The table lists 15 crystals of space group R-3m that contain silicon. For each, it gives the Young's modulus, formation energy and longitudinal speed of sound. All values were calculated with PET-OMat-S in UPET 0.3.1.

| crystal | Young's modulus (GPa) | formation energy (eV/atom) | longitudinal speed of sound (km/s) |
|---|---|---|---|
| PdPtSi4 | 84.30 | -0.177 | 4.92 |
| HfSi5N8 | 459.48 | -0.918 | 9.61 |
| VCoSi4 | 169.02 | -0.279 | 7.20 |
| NiPdSi4 | 89.10 | -0.261 | 5.82 |
| NiRu3Si8 | 80.42 | -0.317 | 5.96 |
| Cr6GaSi | 235.92 | -0.059 | 6.35 |
| InFe6Si | 132.17 | -0.033 | 4.91 |
| Ti2SiN | 110.85 | -1.141 | 6.93 |
| AlFe6Si | 195.77 | -0.252 | 6.08 |
| SiGe5N8 | 417.68 | -0.164 | 8.66 |
| Mn5Si2 | 268.01 | -0.319 | 6.80 |
| GaFe6Si | 171.08 | -0.193 | 5.62 |
| ZrNiSi4 | 161.14 | -0.395 | 6.70 |
| Ta2Nb2WSi5 | 131.48 | 0.006 | 5.04 |
| ZrSi3Ge2N8 | 386.63 | -0.609 | 9.13 |

The formation energy and the longitudinal speed of sound tend to move in opposite directions. A higher formation energy usually comes with a lower longitudinal speed of sound. SiGe5N8 and NiRu3Si8 break this trend. SiGe5N8 has the higher formation energy of the two, -0.164 eV/atom against -0.317 eV/atom. Yet its longitudinal speed of sound is higher: 8.66 km/s against 5.96 km/s.